Point defects in crystals that contain copper: distance to the site's neighbours, density of states near the Fermi level and change in volume per atom

The table below lists the calculated distance to the site's neighbours, density of states near the Fermi level and change in volume per atom of 8 point defects in crystals that contain copper, obtained with r2SCAN in VASP.

| crystal | crystal structure | defect | mean distance to neighbours (Å) | DOS within 0.4 eV of the Fermi level (states/eV per atom) | change in volume (%) |
|---|---|---|---|---|---|
| Al4Cu | I4/mmm | 5% Ge | 2.7728 | 0.31 | 0.662 |
| AlInCu | Ima2 | 25% Zn | 2.7745 | 0.31 | −0.135 |
| Al4Cu15 | P4/mmm | 6.67% Li | 2.6008 | 0.29 | 0.594 |
| Li2CuSn | F-43m | 12.5% Ni | 2.6664 | 0.28 | −0.719 |
| Cu3SbS4 | I-42m | Cd-doped, cell of 32 atoms | 2.5236 | 0.28 | 3.145 |
| ZnCu | CsCl type | 25% Li | 2.5227 | 0.26 | −1.045 |
| Ga2Cu | P4/mmm | 6.25% Si | 2.6340 | 0.25 | −0.273 |
| ZrCuSi2 | P4/nmm | 25% Ta | 2.8129 | 0.24 | −2.911 |

Next, set density of states near the Fermi level against change in volume per atom. On the whole, the crystals with a higher density of states near the Fermi level are those with a larger change in volume per atom. Compare AlInCu with 25% Zn with Cd-doped Cu3SbS4. With 0.31 states/eV per atom against 0.28 states/eV per atom, AlInCu with 25% Zn has the higher density of states near the Fermi level, and still its change in volume per atom is smaller: −0.135 % against 3.145 %. Splitting the table helps. For the 3 crystals that contain aluminium, the mean density of states near the Fermi level is 0.30 states/eV per atom, and for the remaining ones it is 0.26 states/eV per atom.